**Maximum atomic spin moment and maximum gap near the Fermi level of point defects in crystals that contain fluorine**

Here are 9 point defects in crystals that contain fluorine with their maximum atomic spin moment and maximum gap near the Fermi level. The values come from LAK calculations run in VASP 6.6.1. All structures come from an earlier relaxation with r2SCAN.

\begin{tabular}{lrrrr}
\hline
crystal & crystal structure & defect & max. spin moment of an atom (μB) & max. gap near the Fermi level (eV) \\
\hline
K2NaAlF6 & Fm-3m & K vacancy, cell of 39 atoms & 0.041 & 8.0 \\
BaLiF3 & cubic perovskite & F interstitial, cell of 41 atoms & 0.449 & 5.3 \\
CaMgF4 & P4/mmm & Ag-doped, cell of 24 atoms & 0.603 & 5.2 \\
RbNaF2 & R-3m & F vacancy, cell of 27 atoms & 0.027 & 5.2 \\
MgF2 & P4\_2/mnm & In-doped, cell of 24 atoms & 0.459 & 4.9 \\
KMgF3 & cubic perovskite & 25\% Cu & 0.811 & 4.6 \\
MnF2 & P4\_2/mnm & Ni-doped, cell of 24 atoms & 4.604 & 2.6 \\
CrF3 & R-3c & Zn-doped, cell of 32 atoms & 2.846 & 2.4 \\
NaIO2F2 & Cmcm & Hg-doped, cell of 24 atoms & 0.474 & 2.3 \\
\hline
\end{tabular}

On the whole, maximum atomic spin moment goes down as maximum gap near the Fermi level goes up: where the maximum gap near the Fermi level is larger, the maximum atomic spin moment tends to be smaller. This does not hold for KMgF3 with 25% Cu and Hg-doped NaIO2F2, though: the maximum gap near the Fermi level of KMgF3 with 25% Cu is larger (4.6 eV compared with 2.3 eV), yet its maximum atomic spin moment is larger than that of Hg-doped NaIO2F2 (0.811 μB compared with 0.474 μB). Ni-doped MnF2 has the largest maximum atomic spin moment in the table at 4.604 μB, and the F vacancy in RbNaF2 the smallest at 0.027 μB.